For this screening we calculated the mean nearest-neighbour distances of 14 crystals of space group Cmcm using PET-OMAD-S as implemented in UPET 0.3.1, and the results are collected in the table. One column, the mean atomic mass, is simply worked out from the formula rather than calculated.

| crystal | mean atomic mass (u) | mean nearest-neighbour distance (Å) |
|---|---|---|
| Ti3N2O3 | 27 | 1.9531 |
| Na3HfF8 | 33 | 2.0646 |
| Zr3N2O3 | 44 | 2.0949 |
| CsCu2Cl3 | 61 | 2.4840 |
| Hf3N2O3 | 76 | 2.0776 |
| Zr2HfAlN | 80 | 2.3662 |
| YGe | 81 | 2.7964 |
| CsCu2Br3 | 83 | 2.6200 |
| SrBiIO2 | 91 | 2.5289 |
| Zn2PdPt | 108 | 2.6303 |
| Re3B | 142 | 2.2282 |
| PbSe | 143 | 3.0698 |
| AgAu2Sn | 155 | 2.8624 |
| BaPb | 172 | 3.3684 |

There is a general tendency for a higher mean atomic mass to come with a larger mean nearest-neighbour distance, with some exceptions. Not every crystal fits, though. YGe has a mean nearest-neighbour distance of 2.7964 Å against 2.2282 Å for Re3B, but its mean atomic mass, at 81 u, is lower than the 142 u of Re3B. Moving down a group does not change the mean nearest-neighbour distance in one direction here: Ti3N2O3 1.9531 Å, Zr3N2O3 2.0949 Å, Hf3N2O3 2.0776 Å. Among these crystals, BaPb has the largest mean nearest-neighbour distance, at 3.3684 Å, while Ti3N2O3 has the smallest mean nearest-neighbour distance, at 1.9531 Å.